For 8 crystals that contain molybdenum, the formation energy and density of states near the Fermi level were calculated with HSE06 using the unnamed plane-wave code, and the results are given below.

<table>
<tr><th>crystal</th><th>formation energy (eV/atom)</th><th>DOS within 0.2 eV of the Fermi level (states/eV per atom)</th></tr>
<tr><td>Ti2MoSi4Ge2 (C222)</td><td>-0.477</td><td>0.2</td></tr>
<tr><td>HfTi2MoSi4 (Pm)</td><td>-0.660</td><td>0.4</td></tr>
<tr><td>WMo3N4 (P-6m2)</td><td>-0.209</td><td>0.4</td></tr>
<tr><td>TiMoCN (P4mm)</td><td>-0.710</td><td>0.4</td></tr>
<tr><td>GaMo2C (P6_3/mmc)</td><td>-0.146</td><td>0.5</td></tr>
<tr><td>V3Mo2 (R-3m)</td><td>-0.142</td><td>0.6</td></tr>
<tr><td>CoMo (Pmma)</td><td>0.483</td><td>0.6</td></tr>
<tr><td>TiMo3 (Fm-3m)</td><td>-0.073</td><td>0.7</td></tr>
</table>

Of all entries, TiMo3 has the highest density of states near the Fermi level (0.7 states/eV per atom) and Ti2MoSi4Ge2 the lowest (0.2 states/eV per atom). Across the table, the formation energy tends to be higher in crystals whose density of states near the Fermi level is higher. Compare TiMoCN and Ti2MoSi4Ge2: the density of states near the Fermi level is 0.4 states/eV per atom for TiMoCN and 0.2 states/eV per atom for Ti2MoSi4Ge2, while the formation energy is -0.710 eV/atom and -0.477 eV/atom. So the crystal with the higher density of states near the Fermi level here has the lower formation energy.